### Computed gap between filled and empty levels and maximum shift of a host atom for point defects in crystals that contain fluorine

Listed below are the gap between filled and empty levels and maximum shift of a host atom of 11 point defects in crystals that contain fluorine, as calculated with r2SCAN in VASP 6.6.1.

\begin{tabular}{lrrrr}
\hline
crystal & crystal structure & defect & gap between filled and empty levels (eV) & max. shift of a host atom (Å) \\
\hline
AlF3 & ReO3 type & F interstitial, cell of 33 atoms & 0.0 & 0.0 \\
KMgF3 & cubic perovskite & F vacancy, cell of 39 atoms & 1.5 & 0.0 \\
PbF2 & Pnma & F vacancy (3-fold site), cell of 23 atoms & 0.6 & 0.2 \\
K2GeF6 & P-3m1 & F vacancy, cell of 26 atoms & 1.6 & 0.2 \\
BaZnAsF & P4/nmm & As vacancy, cell of 31 atoms & 0.0 & 0.2 \\
CaF2 & fluorite & F vacancy, cell of 23 atoms & 1.1 & 0.0 \\
H4NF & P6\_3mc & H vacancy (site 1 of 2), cell of 35 atoms & 3.1 & 0.2 \\
KNiF3 & cubic perovskite & Ni vacancy, cell of 39 atoms & 0.0 & 0.2 \\
BaSr3F8 & Pm-3m & Ba interstitial, cell of 25 atoms & 0.5 & 0.3 \\
LiF & rock salt & Li interstitial, cell of 33 atoms & 1.8 & 0.6 \\
Cs2AgBiF6 & Fm-3m & H interstitial, cell of 31 atoms & 0.0 & 2.2 \\
\hline
\end{tabular}

In this table, gap between filled and empty levels and maximum shift of a host atom show no clear relation.